### Crystals of space group I4_1/amd: volume per atom and minimum direct gap

Using WC as implemented in SIESTA, the volume per atom and minimum direct gap were calculated for 6 crystals of space group I4_1/amd. The results are shown below.

```
crystal  volume per atom (Å³)  minimum direct gap (eV)
BaAg2O2                  18.1                    1.716
LiGaO2                    8.9                    3.415
BaCu2O2                  16.1                    1.438
BaAu2O2                  18.6                    1.599
ZrSiO4                   10.9                    4.827
SiO2                      8.7                    6.488
```

Looking down the minimum direct gap column, the largest value belongs to SiO2 (6.488 eV) and the smallest to BaCu2O2 (1.438 eV). Here the volume per atom and the minimum direct gap tend to move in opposite directions. Check BaAg2O2 and BaCu2O2 for yourself. BaAg2O2 has the larger volume per atom (18.1 Å³, against 16.1 Å³ for BaCu2O2), yet its minimum direct gap (1.716 eV) is larger than that of BaCu2O2 (1.438 eV). Averaged over the 3 crystals that contain barium, the minimum direct gap is 1.584 eV, against 4.910 eV for the remaining crystals.